# Results for crystals of two elements: degree of spin polarisation near the Fermi level and Fermi velocity

The following table holds calculated degree of spin polarisation near the Fermi level and Fermi velocity for 16 crystals of two elements. The calculations used LDA (VWN) and were run in FLEUR MaX-R8.1. The geometries come from an earlier relaxation with PBE.

```json
[
  {"crystal": "NdTe", "structure": "rock salt", "degree of spin polarisation (%)": 96.6, "mean Fermi velocity (×10⁵ m/s)": 0.3},
  {"crystal": "NdSe", "structure": "rock salt", "degree of spin polarisation (%)": 95.3, "mean Fermi velocity (×10⁵ m/s)": 0.4},
  {"crystal": "NdS", "structure": "rock salt", "degree of spin polarisation (%)": 95.2, "mean Fermi velocity (×10⁵ m/s)": 0.5},
  {"crystal": "FeO", "structure": "rock salt", "degree of spin polarisation (%)": 94.4, "mean Fermi velocity (×10⁵ m/s)": 2.9},
  {"crystal": "Co2Cu", "structure": "P4/mmm", "degree of spin polarisation (%)": 81.0, "mean Fermi velocity (×10⁵ m/s)": 2.3},
  {"crystal": "MnNi", "structure": "CsCl type", "degree of spin polarisation (%)": 61.7, "mean Fermi velocity (×10⁵ m/s)": 3.5},
  {"crystal": "CrN", "structure": "rock salt", "degree of spin polarisation (%)": 60.2, "mean Fermi velocity (×10⁵ m/s)": 2.2},
  {"crystal": "FeCo", "structure": "CsCl type", "degree of spin polarisation (%)": 59.9, "mean Fermi velocity (×10⁵ m/s)": 3.5},
  {"crystal": "CoCu2", "structure": "CdI2 type", "degree of spin polarisation (%)": 57.7, "mean Fermi velocity (×10⁵ m/s)": 3.6},
  {"crystal": "FeNi", "structure": "P4/mmm", "degree of spin polarisation (%)": 39.5, "mean Fermi velocity (×10⁵ m/s)": 4.3},
  {"crystal": "CrTe", "structure": "NiAs type", "degree of spin polarisation (%)": 37.4, "mean Fermi velocity (×10⁵ m/s)": 3.6},
  {"crystal": "VAg3", "structure": "Cu3Au type", "degree of spin polarisation (%)": 35.1, "mean Fermi velocity (×10⁵ m/s)": 3.3},
  {"crystal": "MnTe", "structure": "rock salt", "degree of spin polarisation (%)": 30.8, "mean Fermi velocity (×10⁵ m/s)": 4.8},
  {"crystal": "MnZn3", "structure": "Cu3Au type", "degree of spin polarisation (%)": 24.6, "mean Fermi velocity (×10⁵ m/s)": 4.7},
  {"crystal": "Fe2Ni", "structure": "I4/mmm", "degree of spin polarisation (%)": 22.0, "mean Fermi velocity (×10⁵ m/s)": 3.4},
  {"crystal": "FeRu", "structure": "CsCl type", "degree of spin polarisation (%)": 21.5, "mean Fermi velocity (×10⁵ m/s)": 3.6}
]
```

With 96.6 %, NdTe has the highest degree of spin polarisation near the Fermi level of all, while the degree of spin polarisation near the Fermi level of FeRu, 21.5 %, is the lowest in the table. In most cases, where the Fermi velocity is higher, the degree of spin polarisation near the Fermi level is lower. FeNi and Fe2Ni go against this tendency: FeNi has the higher Fermi velocity of the two (4.3 ×10⁵ m/s against 3.4 ×10⁵ m/s), yet its degree of spin polarisation near the Fermi level, 39.5 %, is higher than that of Fe2Ni, 22.0 %. The series NdS 95.2 %, NdSe 95.3 %, NdTe 96.6 % replaces one element by the next one down its group, and each replacement raises the degree of spin polarisation near the Fermi level.